The table lists distance to the site's neighbours and change in volume per atom for 8 sulfur-doped crystals, all calculated at the rev-vdW-DF2 level with Quantum ESPRESSO.

```
crystal      crystal structure                     defect  mean distance to neighbours (Å)  change in volume (%)
Bi2Sb2Te5Se                 Cm  S-doped, cell of 30 atoms                           2.7769                 -1.21
BiI                       C2/m  S-doped, cell of 24 atoms                           2.6269                 -2.71
W2Mo2Te3Se5               P3m1  S-doped, cell of 36 atoms                           2.4370                 -0.57
WTe2                  P6_3/mmc  S-doped, cell of 24 atoms                           2.4291                 -1.65
TiPtTe2Se2                  Pm  S-doped, cell of 24 atoms                           2.4288                 -0.61
NbWMo2Se8                P-6m2  S-doped, cell of 36 atoms                           2.4255                 -0.51
BSbN2                     P3m1  S-doped, cell of 32 atoms                           1.9913                  0.06
AlBN2                       Cm  S-doped, cell of 32 atoms                           1.8739                  4.70
```

Between S-doped BiI (-2.71 %) and S-doped AlBN2 (4.70 %) lies the whole spread of change in volume per atom in this table. Broadly, where the distance to the site's neighbours is larger, the change in volume per atom is smaller. Compare S-doped Bi2Sb2Te5Se with S-doped BiI. The distance to the site's neighbours of S-doped Bi2Sb2Te5Se is 2.7769 Å, that of S-doped BiI 2.6269 Å, and yet the change in volume per atom of S-doped Bi2Sb2Te5Se (-1.21 %) is larger than that of S-doped BiI (-2.71 %).